Ionisation energy, minimum direct gap, electron affinity and mean nearest-neighbour distance across films with (11-20) faces

Here we report the ionisation energy, minimum direct gap, electron affinity and mean nearest-neighbour distance for 8 films with (11-20) faces, all calculated with PBE using Quantum ESPRESSO.

| crystal | crystal structure | film | ionisation energy (eV) | minimum direct gap (eV) | electron affinity (eV) | mean nearest-neighbour distance (Å) |
|---|---|---|---|---|---|---|
| ZnHg4Se5(11-20) | R3m | 6.5 Å | 5.422 | 0.81 | 4.61 | 2.587 |
| ZnHgSe2(11-20) | P3m1 | 6.3 Å | 5.726 | 1.43 | 4.29 | 2.489 |
| ZnCd2Te3(11-20) | P3m1 | 9.2 Å | 5.297 | 1.45 | 3.84 | 2.732 |
| Ga2AsP(11-20) | P3m1 | 4.0 Å | 5.622 | 1.91 | 3.73 | 2.343 |
| CaGa2P2(11-20) | P6_3/mmc | 3.9 Å | 3.829 | 0.70 | 3.15 | 2.405 |
| Ca2Zn2SeS3(11-20) | P3m1 | 10.4 Å | 5.040 | 2.26 | 2.78 | 2.473 |
| Sc2CS(11-20) | P3m1 | 5.7 Å | 3.518 | 1.01 | 2.51 | 2.161 |
| AlBiO3(11-20) | R3c | 8.1 Å | 5.274 | 2.88 | 2.41 | 1.928 |

A larger mean nearest-neighbour distance generally goes with a larger electron affinity in this table. The tendency does not hold for Ca2Zn2SeS3(11-20) and Ga2AsP(11-20). Although Ca2Zn2SeS3(11-20) has a larger mean nearest-neighbour distance (2.473 Å, against 2.343 Å for Ga2AsP(11-20)), its electron affinity of 2.78 eV is smaller than the 3.73 eV of Ga2AsP(11-20).